Films that contain germanium: surface energy and density of states near the Fermi level

Table 1 lists the surface energy and density of states near the Fermi level of 12 films that contain germanium, calculated at the LDA level with SIESTA 5.4.2.

```json
[
  {"crystal": "GeSnSb2(11-20)", "crystal structure": "R3m", "film": "4.8 Å", "surface energy (J/m²)": 0.4, "DOS within 0.2 eV of the Fermi level (states/eV per atom)": 0.33},
  {"crystal": "Cu2GeSe3(010)", "crystal structure": "Imm2", "film": "5.9 Å", "surface energy (J/m²)": 0.6, "DOS within 0.2 eV of the Fermi level (states/eV per atom)": 0.21},
  {"crystal": "CrGeTe2(001)", "crystal structure": "Pnnm", "film": "6.1 Å", "surface energy (J/m²)": 0.7, "DOS within 0.2 eV of the Fermi level (states/eV per atom)": 0.51},
  {"crystal": "VGe2Sb(11-20)", "crystal structure": "R3m", "film": "5.5 Å", "surface energy (J/m²)": 0.8, "DOS within 0.2 eV of the Fermi level (states/eV per atom)": 0.47},
  {"crystal": "AuGe2(311)", "crystal structure": "fluorite", "film": "9.3 Å", "surface energy (J/m²)": 0.8, "DOS within 0.2 eV of the Fermi level (states/eV per atom)": 0.35},
  {"crystal": "BeGeAs2(11-20)", "crystal structure": "R3m", "film": "5.7 Å", "surface energy (J/m²)": 1.0, "DOS within 0.2 eV of the Fermi level (states/eV per atom)": 0.26},
  {"crystal": "CaSiGe(11-20)", "crystal structure": "R3m", "film": "11.7 Å", "surface energy (J/m²)": 1.1, "DOS within 0.2 eV of the Fermi level (states/eV per atom)": 0.25},
  {"crystal": "TiNiGe2(100)", "crystal structure": "Pmn2_1", "film": "7.7 Å", "surface energy (J/m²)": 1.5, "DOS within 0.2 eV of the Fermi level (states/eV per atom)": 0.60},
  {"crystal": "MnPdGe(10-10)", "crystal structure": "P-62m", "film": "10.0 Å", "surface energy (J/m²)": 1.9, "DOS within 0.2 eV of the Fermi level (states/eV per atom)": 0.50},
  {"crystal": "PtIrGe2(100)", "crystal structure": "Pmn2_1", "film": "7.3 Å", "surface energy (J/m²)": 2.1, "DOS within 0.2 eV of the Fermi level (states/eV per atom)": 0.56},
  {"crystal": "TiSiGe(100)", "crystal structure": "Fdd2", "film": "6.1 Å", "surface energy (J/m²)": 2.2, "DOS within 0.2 eV of the Fermi level (states/eV per atom)": 0.77},
  {"crystal": "NiGe(100)", "crystal structure": "Pnma", "film": "8.0 Å", "surface energy (J/m²)": 2.3, "DOS within 0.2 eV of the Fermi level (states/eV per atom)": 0.53}
]
```

At 0.77 states/eV per atom, the density of states near the Fermi level of TiSiGe(100) is the highest in the table. That of Cu2GeSe3(010), 0.21 states/eV per atom, is the lowest. A higher surface energy is, for most entries, accompanied by a higher density of states near the Fermi level. For CaSiGe(11-20) and CrGeTe2(001), the trend does not hold: the surface energy is 1.1 J/m² for CaSiGe(11-20) and 0.7 J/m² for CrGeTe2(001), whereas the density of states near the Fermi level is 0.25 states/eV per atom and 0.51 states/eV per atom, respectively, so the density of states near the Fermi level of CaSiGe(11-20) is lower. A further exception is NiGe(100) compared with TiNiGe2(100): its surface energy is higher (2.3 J/m² against 1.5 J/m²), yet its density of states near the Fermi level is lower (0.53 states/eV per atom against 0.60 states/eV per atom).